## Vanadium-doped crystals that contain sulfur and their calculated maximum gap near the Fermi level and change in volume per atom

Let's start with the table. It holds the maximum gap near the Fermi level and change in volume per atom of 11 vanadium-doped crystals that contain sulfur, all computed with GFN1-xTB in tblite 0.8.0.

```
crystal    crystal structure                                                               defect  max. gap near the Fermi level (eV)  change in volume (%)
W2SeS3                  P3m1    V-doped, +1% biaxial strain in the (0001) plane, cell of 24 atoms                               0.584                 -1.49
W2Mo2SeS7                 Cm                                            V-doped, cell of 24 atoms                               0.589                 -1.16
WS2                 P6_3/mmc  V-doped, +2.4% biaxial strain in the (0001) plane, cell of 24 atoms                               0.590                 -1.17
WMo2S6                    Cm                                            V-doped, cell of 27 atoms                               0.672                 -2.21
WMo2SeS5                P3m1                                            V-doped, cell of 36 atoms                               0.527                 -0.81
WMoSe2S2               P-6m2                                            V-doped, cell of 24 atoms                               0.694                 -3.34
WMoS4                    R3m                                            V-doped, cell of 24 atoms                               0.419                 -2.45
WSeS                   P-6m2                                            V-doped, cell of 24 atoms                               0.527                 -2.13
W2MoS6                    Cm                                            V-doped, cell of 36 atoms                               0.845                 -1.52
W3MoS8                  Imm2                                            V-doped, cell of 24 atoms                               0.499                 -1.88
WMoSeS3                 P3m1                                            V-doped, cell of 24 atoms                               0.378                 -2.55
```

Sorting by maximum gap near the Fermi level tells you little about the change in volume per atom. The two don't follow each other in any obvious way in this set. If you scan the maximum gap near the Fermi level column, the top value belongs to V-doped W2MoS6 with 0.845 eV and the bottom value to V-doped WMoSeS3 with 0.378 eV.